We calculated the band gap, electron affinity and ionisation energy of 13 films that contain arsenic with PBE, using VASP 6.6.1, and collect the results in the table below. Prior to these calculations, the crystal structures were relaxed with PBEsol.

```
crystal,crystal structure,film,band gap (eV),electron affinity (eV),ionisation energy (eV)
CuAsS(100),Pnma,11.3 Å,0.186,4.14,4.32
CdGeAsP(11-20),R3m,8.1 Å,0.218,4.58,4.80
AlB2Sb2As(11-20),P3m1,7.6 Å,0.405,4.43,4.84
AlGa2Sb2As(100),Imm2,8.5 Å,0.514,4.13,4.64
Ga5Sb3As2(11-20),R3m,8.4 Å,0.721,3.93,4.65
Al4GaAs5(010),Imm2,10.1 Å,0.764,4.43,5.20
Al5InAs6(010),Cm,12.2 Å,0.980,4.28,5.26
AlInAs2(11-20),R3m,8.3 Å,1.175,3.98,5.16
Ga3AlAs4(11-20),P3m1,10.0 Å,1.264,3.90,5.16
AlIn4As2P3(11-20),R3m,8.3 Å,1.287,3.90,5.19
AlInSbAs(11-20),R3m,4.3 Å,1.458,3.65,5.11
AlGaInAs3(11-20),P3m1,4.1 Å,1.666,3.62,5.29
Mg2As2O7(110),C2/m,10.2 Å,3.481,4.16,7.64
```

Values of the ionisation energy span the interval between 4.32 eV, found for CuAsS(100), and 7.64 eV, found for Mg2As2O7(110). For the majority of entries, a crystal whose ionisation energy is higher than that of another also has a larger band gap. This trend is not without exceptions. Al4GaAs5(010) has a higher ionisation energy than AlInSbAs(11-20) (5.20 eV against 5.11 eV), yet its band gap is smaller (0.764 eV against 1.458 eV).